So far I have finished 10 films with (001) faces. The table shows their mean nearest-neighbour distance and surface energy, all calculated with PET-OMat-S in UPET.

| crystal | crystal structure | film | mean nearest-neighbour distance (Å) | surface energy (J/m²) |
|---|---|---|---|---|
| NbW2(001) | I4/mmm | 4.8 Å | 2.66 | 4.0 |
| CrB(001) | Cmcm | 7.2 Å | 1.94 | 3.9 |
| V(001) | bcc | 7.4 Å | 2.52 | 2.4 |
| CrSi(001) | P2_13 | 11.4 Å | 2.34 | 2.2 |
| Ta3Si4Ge2(001) | C222 | 13.3 Å | 2.61 | 2.1 |
| Ti2C(001) | Fd-3m | 8.6 Å | 2.09 | 1.8 |
| SnC(001) | rock salt | 11.9 Å | 2.35 | 0.7 |
| Li3Mg2(001) | C2/m | 8.9 Å | 2.87 | 0.7 |
| BaMoS4(001) | I4_1/a | 4.1 Å | 2.35 | 0.1 |
| CdCl2(001) | Pnnm | 3.9 Å | 2.55 | 0.1 |

The values of mean nearest-neighbour distance do not follow the surface energy in any obvious way. Of the crystals in the table, Li3Mg2(001) has the largest mean nearest-neighbour distance (2.87 Å) and CrB(001) the smallest mean nearest-neighbour distance (1.94 Å).